### Table of band gaps for crystals of space group Cm

We ran PBEsol calculations in ABINIT for 12 crystals of space group Cm. The table shows the resulting band gaps. The geometries come from an earlier relaxation with PBE. Mean atomic masses were not calculated. They were taken from the formulas.

| crystal | band gap (eV) | mean atomic mass (u) |
|---|---|---|
| ZnHg2Te2S | 0.000 | 125.6 |
| Hf2TaVC2 | 0.000 | 102.1 |
| ZnSnO3 | 0.000 | 46.4 |
| InAlN2 | 1.085 | 42.5 |
| ZrHfTiNi3Sn3 | 0.433 | 94.4 |
| MgZn3O4 | 1.162 | 35.6 |
| ScInN2 | 1.393 | 46.9 |
| ZnIn4SnN6 | 0.000 | 60.6 |
| Al3GaO6 | 3.566 | 24.7 |
| Mg2Cd6Se5S3 | 0.793 | 75.9 |
| MgZnCd6Se5S3 | 0.707 | 78.4 |
| AlGaIn2N4 | 0.710 | 47.8 |

Where the mean atomic mass is higher, the band gap is usually smaller. Mg2Cd6Se5S3 and ZnSnO3 go against this tendency. Mg2Cd6Se5S3 has the higher mean atomic mass (75.9 u against 46.4 u), but its band gap is larger (0.793 eV against 0.000 eV). Among the entries, 3 contain aluminium. Their band gap averages 1.787 eV, while the other crystals average 0.499 eV.